We start with a table of 6 crystals of space group Pm-3m that contain phosphorus. Its columns show the Poisson's ratio, mean nearest-neighbour distance and bulk modulus, each calculated with GPAW at the LDA level.

| crystal | Poisson's ratio | mean nearest-neighbour distance (Å) | bulk modulus (GPa) |
|---|---|---|---|
| Ca3PN | 0.181 | 2.501 | 74.12 |
| Y4P3S | 0.226 | 2.759 | 101.97 |
| Ca3PCl3 | 0.238 | 2.770 | 49.76 |
| LaSc3P4 | 0.244 | 2.712 | 93.92 |
| Zr4PN3 | 0.247 | 2.357 | 227.87 |
| Y4PS3 | 0.259 | 2.723 | 108.39 |

Of the crystals in the table, Y4PS3 has the highest Poisson's ratio, at 0.259, and Ca3PN has the lowest, at 0.181. The Poisson's ratio and the bulk modulus tend to rise together in this table, although not without exception.

Compared with Ca3PN, Ca3PCl3 has the higher Poisson's ratio (0.238 against 0.181), yet its bulk modulus of 49.76 GPa is lower than the 74.12 GPa of Ca3PN. LaSc3P4 and Zr4PN3 have nearly the same Poisson's ratio (0.244 and 0.247), but their bulk modulus differs clearly: 93.92 GPa against 227.87 GPa.